Values of change in volume per atom and distance to the site's neighbours calculated for zinc-doped crystals

Below are the change in volume per atom and distance to the site's neighbours of 14 zinc-doped crystals, obtained from PBEsol calculations in VASP.

| crystal | crystal structure | defect | change in volume (%) | mean distance to neighbours (Å) |
|---|---|---|---|---|
| In2Au2SnSb | Pmm2 | Zn-doped, cell of 24 atoms | -1.7 | 3.06 |
| GaB4P2N3 | R3m | Zn-doped, cell of 40 atoms | -0.3 | 1.93 |
| GaInSb2 | R3m | Zn-doped, cell of 28 atoms | -1.2 | 2.64 |
| InSb | wurtzite | Zn-doped, cell of 36 atoms | -1.9 | 2.64 |
| Al2In3As4N | R3m | Zn-doped, cell of 30 atoms | -0.4 | 2.43 |
| Ga6SbAs3P2 | P3m1 | Zn-doped, cell of 36 atoms | -0.6 | 2.42 |
| Li2O | antifluorite | Zn-doped, cell of 24 atoms | 7.0 | 2.13 |
| AlFe3 | Fm-3m | Zn-doped, cell of 32 atoms | 0.1 | 2.44 |
| BeO | P4_2/mnm | Zn-doped, cell of 32 atoms | 4.0 | 1.90 |
| Al2Ni | I4/mmm | Zn-doped, cell of 27 atoms | -0.7 | 2.62 |
| BaMg2Tl | Heusler | Zn-doped, cell of 32 atoms | -1.0 | 3.18 |
| CdSiAs2 | I-42d | Zn-doped, cell of 32 atoms | -1.2 | 2.50 |
| AlGaO3 | R3 | Zn-doped, cell of 40 atoms | 0.0 | 2.16 |
| AlB2Sb3 | Imm2 | Zn-doped, cell of 30 atoms | 2.4 | 2.53 |

No crystal in the table exceeds Zn-doped BaMg2Tl in distance to the site's neighbours, at 3.18 Å, and none falls below Zn-doped BeO, at 1.90 Å. Crystals with a larger distance to the site's neighbours tend to have a smaller change in volume per atom. Compared with Zn-doped Ga6SbAs3P2, Zn-doped AlB2Sb3 has a larger distance to the site's neighbours (2.53 Å against 2.42 Å) but a larger change in volume per atom (2.4 % against -0.6 %), contrary to the trend. Zn-doped BaMg2Tl and Zn-doped InSb also break the trend: the distance to the site's neighbours of Zn-doped BaMg2Tl is larger, at 3.18 Å compared with 2.64 Å, yet its change in volume per atom is larger, at -1.0 % compared with -1.9 %. A mean distance to the site's neighbours of 2.06 Å is found for the 3 crystals that contain oxygen, compared with 2.58 Å for all others.